**Debye temperature and mean nearest-neighbour distance of crystals of space group F-43m**

The values in the following table are Debye temperature and mean nearest-neighbour distance for 9 crystals of space group F-43m, all computed with PET-OMAD-S in UPET.

| crystal | elastic Debye temperature (K) | mean nearest-neighbour distance (Å) |
|---|---|---|
| MgZnAl4O8 | 788.92 | 1.9234 |
| GeSn5N8 | 544.08 | 2.0534 |
| Be5Pd | 798.07 | 2.2251 |
| WTeS | 198.36 | 2.5249 |
| TiAlIrRu | 463.16 | 2.6136 |
| Li2InRh | 270.32 | 2.6960 |
| TiNbMo2 | 305.48 | 2.7361 |
| TaNbW2 | 269.01 | 2.7782 |
| CaLiAlAg | 212.90 | 2.9281 |

The Debye temperature is highest for Be5Pd, with 798.07 K, and lowest for WTeS, with 198.36 K. On the whole, the mean nearest-neighbour distance falls as the Debye temperature rises: where the Debye temperature is higher, the mean nearest-neighbour distance is mostly smaller. TiNbMo2 and WTeS go against this tendency. TiNbMo2 has the higher Debye temperature (305.48 K against 198.36 K), yet its mean nearest-neighbour distance is larger (2.7361 Å against 2.5249 Å).